For 7 crystals of space group P3m1, the minimum direct gaps were calculated with vdW-DF-cx using SIESTA. The results are given in the table below. These calculations were performed on structures previously relaxed with rVV10. The values of mean atomic mass were taken from the formulas and were not part of the computed results.

| crystal | mean atomic mass (u) | minimum direct gap (eV) |
|---|---|---|
| GeBi2Sb2S7 | 79.9 | 0.50 |
| GeBi2Sb2Se7 | 107.2 | 0.19 |
| Sc3GeSbS7 | 46.1 | 1.33 |
| GeBi2Sb2Te7 | 135.6 | 0.29 |
| GeBi3SbS7 | 87.1 | 0.52 |
| Y3GeSbS7 | 57.1 | 1.20 |
| In3GeSbS7 | 63.6 | 0.89 |

A tendency was seen for the mean atomic mass to be lower in crystals with a larger minimum direct gap. An exception was GeBi2Sb2Te7, whose minimum direct gap of 0.29 eV exceeded the 0.19 eV of GeBi2Sb2Se7, while its mean atomic mass of 135.6 u was higher than the 107.2 u of GeBi2Sb2Se7. In the series GeBi2Sb2S7 0.50 eV, GeBi2Sb2Se7 0.19 eV, GeBi2Sb2Te7 0.29 eV, where only one element changed down a group, the minimum direct gap did not change monotonically.